**Computed mean nearest-neighbour distance, density of states near the Fermi level and Fermi velocity of crystals that contain magnesium**

For 8 crystals that contain magnesium, the mean nearest-neighbour distance, density of states near the Fermi level and Fermi velocity given below were calculated with PBEsol using VASP.

| crystal | structure | mean nearest-neighbour distance (Å) | DOS within 0.2 eV of the Fermi level (states/eV per atom) | mean Fermi velocity (×10⁵ m/s) |
|---|---|---|---|---|
| MgTiPBr | Pmm2 | 2.457 | 0.780 | 1.410 |
| MgCrO2 | P4/mmm | 1.996 | 0.565 | 2.772 |
| MgNb | CsCl type | 2.872 | 1.127 | 3.453 |
| MgCdSi | I-4m2 | 2.786 | 0.474 | 7.173 |
| Li3Mg | Fm-3m | 2.959 | 0.536 | 7.337 |
| MgPt | WC type | 2.709 | 0.461 | 8.055 |
| MgCd | WC type | 3.000 | 0.306 | 11.091 |
| Mg2AgAu | Heusler | 2.825 | 0.266 | 12.767 |

On the whole, the Fermi velocity falls as the density of states near the Fermi level rises, though the trend admits exceptions. One departure from the trend concerns MgNb and MgTiPBr. The density of states near the Fermi level is 1.127 states/eV per atom for MgNb and 0.780 states/eV per atom for MgTiPBr, while the Fermi velocity is 3.453 ×10⁵ m/s and 1.410 ×10⁵ m/s respectively, so the Fermi velocity of MgNb is higher. Of all entries, the highest density of states near the Fermi level belongs to MgNb (1.127 states/eV per atom) and the lowest density of states near the Fermi level to Mg2AgAu (0.266 states/eV per atom).